The table below lists the static permittivity and Poisson's ratio of 10 crystals that contain magnesium, all calculated at the PBEsol level with VASP 6.6.1.

| crystal | static relative permittivity | Poisson's ratio |
|---|---|---|
| MgTiO3 (C2/m) | 25.3 | 0.312 |
| MgCdGe2P4 (I-4) | 13.3 | 0.297 |
| MgZn3Se4 (P-43m) | 9.5 | 0.326 |
| MgZn2Se3 (I-4m2) | 9.2 | 0.329 |
| MgZn2Cd3S6 (P3m1) | 9.1 | 0.356 |
| Mg4SiGeO8 (F-43m) | 8.2 | 0.243 |
| Mg2TeS (P3m1) | 8.1 | 0.358 |
| Mg2ZnCdO4 (Pm) | 7.9 | 0.367 |
| Mg3Te2Se (I-4m2) | 7.8 | 0.358 |
| CaMgAlAgS4 (I-4) | 7.5 | 0.405 |

Of the crystals in the table, CaMgAlAgS4 has the highest Poisson's ratio, at 0.405, and Mg4SiGeO8 the lowest, at 0.243. There is a general tendency for the static permittivity to be lower in those crystals whose Poisson's ratio is higher. The tendency does not hold for MgZn3Se4 and Mg4SiGeO8. Although the Poisson's ratio of MgZn3Se4 is higher (0.326 as against 0.243), its static permittivity of 9.5 is higher than the 8.2 of Mg4SiGeO8. A mean Poisson's ratio of 0.373 is found for the 3 crystals that contain sulfur, and one of 0.319 for the remaining crystals.